The table below lists the formation energy, effective hole mass and mean nearest-neighbour distance of 7 crystals of space group C2/m. All values were calculated with r2SCAN using VASP.

| crystal | formation energy (eV/atom) | hole mass (mₑ) | mean nearest-neighbour distance (Å) |
|---|---|---|---|
| SnPb5Te6 | -0.467 | 0.116 | 3.230 |
| HfPtSn2Se8 | -0.668 | 0.657 | 2.596 |
| Y3Sc4N7 | -2.081 | 0.365 | 2.295 |
| AlIn2N3 | -0.271 | 0.468 | 2.141 |
| La2ScAlO6 | -3.766 | 1.457 | 2.025 |
| TiSiO4 | -3.016 | 1.927 | 1.806 |
| VGaO4 | -2.337 | 2.140 | 1.780 |

Crystals with a larger mean nearest-neighbour distance tend to have a smaller effective hole mass. The tendency does not hold for HfPtSn2Se8 and Y3Sc4N7. Here HfPtSn2Se8 has the larger mean nearest-neighbour distance (2.596 Å, against 2.295 Å for Y3Sc4N7), but its effective hole mass, 0.657 mₑ, is larger than the 0.365 mₑ found for Y3Sc4N7.